This table contains calculated values of band gaps for 9 crystals that contain indium. The calculations used HSE03 and were carried out in the unnamed code. Structures used in these calculations had been relaxed with PBE. The column for mean atomic mass is derived from the composition alone.

```json
[
  {"crystal": "InB3Sb4", "structure": "R3m", "band gap (eV)": 0.00, "mean atomic mass (u)": 79.29},
  {"crystal": "In2AsP", "structure": "R3m", "band gap (eV)": 0.42, "mean atomic mass (u)": 83.88},
  {"crystal": "In2S3", "structure": "R-3", "band gap (eV)": 1.03, "mean atomic mass (u)": 65.16},
  {"crystal": "AlIn2AsP2", "structure": "P3m1", "band gap (eV)": 1.10, "mean atomic mass (u)": 65.58},
  {"crystal": "GaInN2", "structure": "R-3m", "band gap (eV)": 1.29, "mean atomic mass (u)": 53.14},
  {"crystal": "AlGa3In3BN8", "structure": "Cm", "band gap (eV)": 1.49, "mean atomic mass (u)": 43.97},
  {"crystal": "Al2GaIn2P5", "structure": "Pm", "band gap (eV)": 1.88, "mean atomic mass (u)": 50.82},
  {"crystal": "Al7Ga2InP10", "structure": "Pm", "band gap (eV)": 2.02, "mean atomic mass (u)": 37.64},
  {"crystal": "AlInP2", "structure": "P3m1", "band gap (eV)": 2.03, "mean atomic mass (u)": 50.94}
]
```

The largest value of band gap is found for AlInP2, the smallest for InB3Sb4. The two values are 2.03 eV and 0.00 eV. On the whole, mean atomic mass decreases as band gap increases. Entries with a larger band gap mostly show a lower mean atomic mass. AlInP2 and AlGa3In3BN8 deviate from this tendency. AlInP2 has the larger band gap of the two (2.03 eV against 1.49 eV), yet its mean atomic mass is higher than that of AlGa3In3BN8 (50.94 u against 43.97 u). For the subset of 5 crystals that contain aluminium, the average band gap is 1.70 eV. The complementary subset averages 0.69 eV.